Below are PET-OMAD-S results for 8 crystals of space group I-43m. The calculations were run in UPET and give the lattice parameter a and density of each crystal.

```
crystal,a (Å),density (g/cm³)
Si,10.04,2.1
K3SbS4,7.66,2.7
Na3PSe4,7.23,3.7
Na3AsSe4,7.29,3.9
Na3SbSe4,7.40,4.1
Cu12As4S13,10.05,4.8
Na3BiSe4,7.40,4.9
Li3TaO4,8.40,6.0
```

Of all crystals listed, Cu12As4S13 has the largest lattice parameter a (10.05 Å). Na3PSe4 has the smallest lattice parameter a (7.23 Å). No clear trend links the lattice parameter a to the density here. Compare Si and Cu12As4S13. Their lattice parameters a are 10.04 Å and 10.05 Å, nearly equal. Their densities are 2.1 g/cm³ and 4.8 g/cm³, clearly different.